The table below lists the densities of 10 crystals that contain iridium, calculated with PBE in VASP. The mean atomic mass column does not come from the calculations but from the chemical formula. Measured volumes are usually slightly smaller than those from PBE, so the calculated densities tend to be slightly low.

| crystal | mean atomic mass (u) | density (g/cm³) |
|---|---|---|
| Ir4Ru (P6_3/mmc) | 174 | 20.1 |
| Ir4W (P4/mmm) | 191 | 18.0 |
| BeIr (rock salt) | 101 | 14.0 |
| IrMo2 (cubic Laves) | 128 | 13.5 |
| PdIr3B (P6/mmm) | 139 | 13.3 |
| Ni2Ir (antifluorite) | 103 | 11.5 |
| CsIr2 (I4/mmm) | 172 | 10.7 |
| PtIrSi4 (F-43m) | 83 | 9.7 |
| Ga3Ir2 (Pm-3m) | 119 | 9.5 |
| Be5Ir (P6/mmm) | 40 | 7.4 |

There is a general tendency for the mean atomic mass and the density to rise together, though not in every case. CsIr2 and BeIr go against this. The mean atomic mass of CsIr2 is higher (172 u against 101 u), but its density is lower than that of BeIr (10.7 g/cm³ against 14.0 g/cm³).

With a volume per atom of 26.83 Å³ against 11.91 Å³ for BeIr, the atoms of CsIr2 are spread over more space, and that is why CsIr2 has the lower density even though its atoms are heavier. Ir4Ru and CsIr2 have nearly the same mean atomic mass (174 u and 172 u), but clearly different densities: 20.1 g/cm³ against 10.7 g/cm³.